Using VASP 6.6.1 at the PBEsol level, we obtain the defect formation energy and gap between filled and empty levels for 10 oxygen vacancies. The table below summarizes them.

```
crystal    crystal structure                                                                                          defect  defect formation energy (eV)  gap between filled and empty levels (eV)
Y2TaNbO8                  C2                                                       O vacancy (site 3 of 4), cell of 23 atoms                           6.4                                      0.79
ZrTi3O8                   Pm                                                       O vacancy (site 7 of 8), cell of 23 atoms                           6.0                                      0.50
MgV2O6                  Amm2                                                       O vacancy (1-fold site), cell of 35 atoms                           3.7                                      0.00
PbGeO3                  C2/m                                                      O vacancy (next to 2 Ge), cell of 29 atoms                           3.8                                      0.39
AlGaCu2O4               C2/m  O vacancy (next to 3 Al and 1 Cu), +2.4% biaxial strain in the (10-10) plane, cell of 31 atoms                           5.9                                      1.06
Si2GeO6                   C2                                                       O vacancy (site 1 of 3), cell of 35 atoms                           4.1                                      4.62
YNbO4                   P2/c                                                       O vacancy (4-fold site), cell of 23 atoms                           5.8                                      0.86
MgZn2O3                 P3m1                                                       O vacancy (site 3 of 6), cell of 35 atoms                           4.4                                      1.06
K2MoO4                spinel                                                                     O vacancy, cell of 27 atoms                           5.2                                      1.54
GaCuO2              P6_3/mmc                                                                     O vacancy, cell of 31 atoms                           4.7                                      1.28
```

Across the table, the gap between filled and empty levels and the defect formation energy vary without a recognizable pattern. Among these crystals, the O vacancy in Si2GeO6 has the largest gap between filled and empty levels, 4.62 eV, and the O vacancy in MgV2O6 the smallest, 0.00 eV. All defects here carry no charge. Their energies assume that atoms are exchanged with the pure elements.